The table below lists the elastic constant C13 and mean nearest-neighbour distance of 9 crystals of three elements, all calculated with PET-OMAD-S in UPET.

```
crystal,structure,C13 (GPa),mean nearest-neighbour distance (Å)
B3P2N,P3m1,63,1.7677
AlGa4N5,R3m,87,1.9291
TiAlN2,P4/mmm,119,2.0639
Ga3BiN2,I-4m2,59,2.1536
Si2Ge3Sn3,P3m1,32,2.5035
ZnSiSb2,P3m1,27,2.5792
SrCuP,P6_3/mmc,35,2.6141
LaScP,I4/mmm,52,2.8843
CsLaSe2,R-3m,23,3.1694
```

Taken as a whole, the entries with a higher elastic constant C13 show a smaller mean nearest-neighbour distance in most cases. One departure concerns TiAlN2 and B3P2N. The elastic constant C13 is 119 GPa for TiAlN2 and 63 GPa for B3P2N, while the mean nearest-neighbour distance is 2.0639 Å and 1.7677 Å respectively, so the mean nearest-neighbour distance of TiAlN2 is larger despite the higher elastic constant C13. Among the crystals listed, CsLaSe2 has the largest mean nearest-neighbour distance, at 3.1694 Å, while B3P2N has the smallest, at 1.7677 Å.